Calculated mean nearest-neighbour distance and density of crystals that contain tin

Calculations with LDA in the unnamed code were carried out for 14 crystals that contain tin. The table gives the resulting mean nearest-neighbour distance and density. The mean atomic mass is obtained from the composition and does not depend on the calculations.

```
crystal,structure,mean nearest-neighbour distance (Å),density (g/cm³),mean atomic mass (u)
MgSnO2,Pmm2,2.0207,4.5,43.8
MgSnO2,Imma,2.0271,4.6,43.8
MgSnO2,P4mm,2.0233,4.3,43.8
Si12Sn3C,I-4m2,2.2582,3.6,44.1
BaSr2Sn3O6,C2,2.1674,6.3,63.7
Hf3SnO8,P-4m2,2.0362,10.0,65.2
MgZn3Sn2Se6,P31m,2.4897,5.0,77.6
Ge7Sn,P3m1,2.4604,5.5,78.4
SiGeSn2,Pmm2,2.5284,5.2,84.5
NiSn,CsCl type,2.7032,9.7,88.7
TaMo2SnSe8,P-6m2,2.5825,7.5,93.6
CdSn5Se6,Cmm2,2.8085,6.4,98.3
AgAuSn8,C222,2.8372,8.6,125.5
W2MoSn6,C222,2.8611,11.6,130.7
```

The highest density in the table belongs to W2MoSn6 (11.6 g/cm³), the lowest to Si12Sn3C (3.6 g/cm³). A higher density mostly goes together with a higher mean atomic mass in this table. One departure from the trend concerns Hf3SnO8 and CdSn5Se6. With a density of 10.0 g/cm³, Hf3SnO8 lies above CdSn5Se6 at 6.4 g/cm³, but its mean atomic mass, 65.2 u, is lower than that of CdSn5Se6, 98.3 u. The lower density of CdSn5Se6 compared with Hf3SnO8, despite its heavier atoms, follows from its volume per atom of 25.5 Å³, which exceeds the 10.8 Å³ of Hf3SnO8. For the 4 crystals that contain magnesium, the density averages 4.6 g/cm³. The corresponding figure for the other crystals is 7.4 g/cm³.